The table below lists the band gap, electron affinity, ionisation energy and surface energy of 9 films that contain aluminium, all calculated with PBE in CP2K.

| crystal | crystal structure | film | band gap (eV) | electron affinity (eV) | ionisation energy (eV) | surface energy (J/m²) |
|---|---|---|---|---|---|---|
| AlN(0001) | P6_3/mmc | 10.4 Å | 3.512 | 1.9 | 5.5 | 0.84 |
| Al2GaAs2P(11-20) | P3m1 | 4.0 Å | 1.952 | 3.6 | 5.6 | 0.57 |
| AlInP2(11-20) | R3m | 8.1 Å | 1.551 | 4.1 | 5.7 | 0.68 |
| AlGaInP3(010) | Imm2 | 8.0 Å | 1.305 | 4.1 | 5.4 | 0.73 |
| AlInO3(11-20) | R3m | 9.8 Å | 1.253 | 4.5 | 5.7 | 1.18 |
| GaAlP2(100) | P-4m2 | 13.6 Å | 1.040 | 4.5 | 5.5 | 0.85 |
| AlGa4P5(100) | Imm2 | 5.8 Å | 0.549 | 5.1 | 5.6 | 0.85 |
| GaAlAs2(11-20) | R3m | 6.1 Å | 0.352 | 4.9 | 5.2 | 0.69 |
| YSc2Al2N5(100) | C2/m | 9.2 Å | 0.225 | 4.9 | 5.1 | 2.71 |

The largest band gap belongs to AlN(0001) (3.512 eV). The smallest band gap belongs to YSc2Al2N5(100) (0.225 eV). As a rule of thumb for this table, the band gap is smaller in crystals whose electron affinity is larger. AlGa4P5(100) and YSc2Al2N5(100) go against this. Although AlGa4P5(100) has the larger electron affinity of the two, 5.1 eV against 4.9 eV, its band gap is larger, 0.549 eV against 0.225 eV.